Listed below are 9 crystals that contain arsenic with their effective electron mass and band gap. All values were computed with PBE using GPAW. Relaxation of the structures was done separately, with PBEsol, before the present calculations.

```json
[
  {"crystal": "SiAsPO7", "structure": "P2_1", "electron mass (mₑ)": 0.578, "band gap (eV)": 3.243},
  {"crystal": "Al6Ga4In2As3P9", "structure": "P1", "electron mass (mₑ)": 0.335, "band gap (eV)": 1.390},
  {"crystal": "Lu2AsN", "structure": "P3m1", "electron mass (mₑ)": 0.272, "band gap (eV)": 0.893},
  {"crystal": "Ca4As2O", "structure": "I4/mmm", "electron mass (mₑ)": 0.271, "band gap (eV)": 1.172},
  {"crystal": "Al7GaAs6P2", "structure": "Imm2", "electron mass (mₑ)": 0.207, "band gap (eV)": 1.256},
  {"crystal": "Au4AsF", "structure": "P-43m", "electron mass (mₑ)": 0.116, "band gap (eV)": 0.295},
  {"crystal": "AlInAs2", "structure": "P-4m2", "electron mass (mₑ)": 0.058, "band gap (eV)": 0.718},
  {"crystal": "Al2In3SbAs4", "structure": "Cm", "electron mass (mₑ)": 0.032, "band gap (eV)": 0.337},
  {"crystal": "In3AsP2", "structure": "I-4m2", "electron mass (mₑ)": 0.026, "band gap (eV)": 0.306}
]
```

The band gap ranges from 0.295 eV for Au4AsF to 3.243 eV for SiAsPO7. The band gap and the effective electron mass broadly increase together across the table. The trend does not hold for Al7GaAs6P2 against Lu2AsN. Although Al7GaAs6P2 has a larger band gap, 1.256 eV compared with 0.893 eV, its effective electron mass of 0.207 mₑ is smaller than the 0.272 mₑ of Lu2AsN. Dividing the table by whether the crystals contain phosphorus gives 4 crystals with a mean band gap of 1.549 eV and a remainder with a mean of 0.683 eV. These calculations leave open whether every crystal listed can be made. Some are known only on paper.